**Table of bulk modulus and elastic constant C33 for crystals that contain molybdenum**

The table below holds bulk modulus and elastic constant C33 for 10 crystals that contain molybdenum. All values were calculated with PET-OMAD-S using UPET.

| crystal | structure | bulk modulus (GPa) | C33 (GPa) |
|---|---|---|---|
| MoN2 | P6_3/mmc | 319 | 851.8 |
| NbMoCN | P3m1 | 317 | 736.5 |
| ZrMoN2 | P4/mmm | 288 | 619.3 |
| TaW2Mo3N6 | P3m1 | 254 | 561.4 |
| ReMoO6 | P6/mmm | 177 | 543.4 |
| TiTa2MoC2 | P3m1 | 216 | 379.7 |
| MoSi2 | P6_222 | 202 | 364.1 |
| HfMoN | I-4m2 | 217 | 245.7 |
| HfMoSi | P3m1 | 147 | 212.1 |
| BaWMoPbO8 | I-4 | 65 | 83.7 |

In most rows a higher bulk modulus goes with a higher elastic constant C33. HfMoN and ReMoO6 go against the trend. Bulk modulus: 217 GPa and 177 GPa. Elastic constant C33: 245.7 GPa and 543.4 GPa, so the elastic constant C33 of HfMoN is lower. Range of bulk modulus: from 65 GPa for BaWMoPbO8 to 319 GPa for MoN2.